**Crystals that contain phosphorus: bulk modulus, Young's modulus, volume per atom and maximum zone-centre phonon frequency without LO shift**

For this table we took 11 crystals that contain phosphorus and ran PET-OMat-S+D3(BJ) calculations in UPET 0.3.1 to get their bulk modulus, Young's modulus, volume per atom and maximum zone-centre phonon frequency without LO shift.

| crystal | bulk modulus (GPa) | Young's modulus (GPa) | volume per atom (Å³) | max. phonon at Γ, no LO shift (cm⁻¹) |
|---|---|---|---|---|
| In4SbP3 (P-43m) | 56 | 69 | 27.8 | 296.65 |
| TaNbP2 (C2) | 208 | 300 | 15.5 | 421.86 |
| BaCa2AsP (P4mm) | 28 | 22 | 35.3 | 325.29 |
| As4P3I3 (Cm) | 29 | 37 | 25.4 | 362.16 |
| AlGa4As4P (Cm) | 70 | 102 | 22.3 | 369.21 |
| CaMg2BiP (P3m1) | 49 | 76 | 24.8 | 307.58 |
| GaIn4P5 (Cm) | 67 | 87 | 24.4 | 355.68 |
| Al5AsP4 (Imm2) | 85 | 114 | 20.7 | 453.90 |
| Mg2PCl (R3m) | 36 | 34 | 24.2 | 397.72 |
| Al3Ga2InP6 (Pm) | 81 | 113 | 21.0 | 457.31 |
| P2Se3 (R-3m) | 37 | 53 | 20.5 | 355.02 |

As a tendency rather than a strict rule, the crystals with the larger volumes per atom had the lower maximum zone-centre phonon frequencies without LO shift. Mg2PCl and P2Se3 were among the cases that broke the trend. With 24.2 Å³, Mg2PCl had a volume per atom that was larger than the 20.5 Å³ of P2Se3, and still its maximum zone-centre phonon frequency without LO shift of 397.72 cm⁻¹ was higher than the 355.02 cm⁻¹ of P2Se3. The 3 crystals that contain aluminium had a mean maximum zone-centre phonon frequency without LO shift of 426.81 cm⁻¹, compared with 352.75 cm⁻¹ for the others. Of all the crystals, Al3Ga2InP6 had the highest maximum zone-centre phonon frequency without LO shift, 457.31 cm⁻¹, and In4SbP3 had the lowest maximum zone-centre phonon frequency without LO shift, 296.65 cm⁻¹. The volume per atom alone did not settle the maximum zone-centre phonon frequency without LO shift. Al5AsP4 at 20.7 Å³ and P2Se3 at 20.5 Å³ were close in volume per atom, yet their maximum zone-centre phonon frequencies without LO shift were 453.90 cm⁻¹ and 355.02 cm⁻¹.